# Crystals of space group R-3m: band gaps

This entry lists 10 crystals of space group R-3m together with their band gaps, which I obtained from PBE+D3(BJ) calculations in GPAW. The crystal structures were relaxed beforehand with PBEsol, not with the method used here. Mean atomic masses follow from the formulas and are given here only for comparison.

\begin{tabular}{lrr}
\hline
crystal & mean atomic mass (u) & band gap (eV) \\
\hline
Rb4Au7Sn2 & 150.6 & 0.000 \\
Sb & 121.8 & 0.000 \\
Ge3Sn3N8 & 49.0 & 0.923 \\
InAuSn & 143.5 & 0.000 \\
In & 114.8 & 0.000 \\
LiSbTe2 & 96.0 & 0.730 \\
LiAgSb2F12 & 36.6 & 1.828 \\
GaAlN2 & 31.2 & 2.381 \\
CuSbS2 & 62.4 & 0.000 \\
K2BrCl & 48.4 & 4.661 \\
\hline
\end{tabular}

I see the mean atomic mass and the band gap moving in opposite directions in most cases: a crystal with a higher mean atomic mass usually has a smaller band gap. Compare LiSbTe2 with CuSbS2: the first has the higher mean atomic mass (96.0 u against 62.4 u) and still the larger band gap (0.730 eV against 0.000 eV). The mean atomic mass hardly differs between Ge3Sn3N8 (49.0 u) and K2BrCl (48.4 u), while the band gap does, 0.923 eV against 4.661 eV.